**Elastic constant C44, effective electron mass and minimum direct gap for a set of crystals of space group P4/mmm**

Calculations with PBE+D3 in CP2K were carried out for 8 crystals of space group P4/mmm. The table gives the resulting elastic constant C44, effective electron mass and minimum direct gap.

| crystal | C44 (GPa) | electron mass (mₑ) | minimum direct gap (eV) |
|---|---|---|---|
| BaLi4Se2I2 | 5 | 0.460 | 1.396 |
| K4HI3 | 3 | 0.990 | 3.445 |
| Li4PbSe2I2 | 9 | 0.249 | 0.759 |
| K4HF3 | 11 | 0.666 | 4.154 |
| LiAgBrCl | 11 | 0.279 | 3.331 |
| K2IBr | 3 | 0.319 | 3.263 |
| SrLi4Se2I2 | 8 | 0.474 | 2.243 |
| CaLi4Se2I2 | 12 | 0.574 | 2.472 |

Along CaLi4Se2I2 12 GPa, SrLi4Se2I2 8 GPa, BaLi4Se2I2 5 GPa, where a single element moves down its group, each step brings a smaller value of the elastic constant C44. No clear relation between the minimum direct gap and the elastic constant C44 is apparent in this table. Taking the 3 crystals that contain potassium as a group gives a mean elastic constant C44 of 6 GPa, compared with 9 GPa for the rest of the table.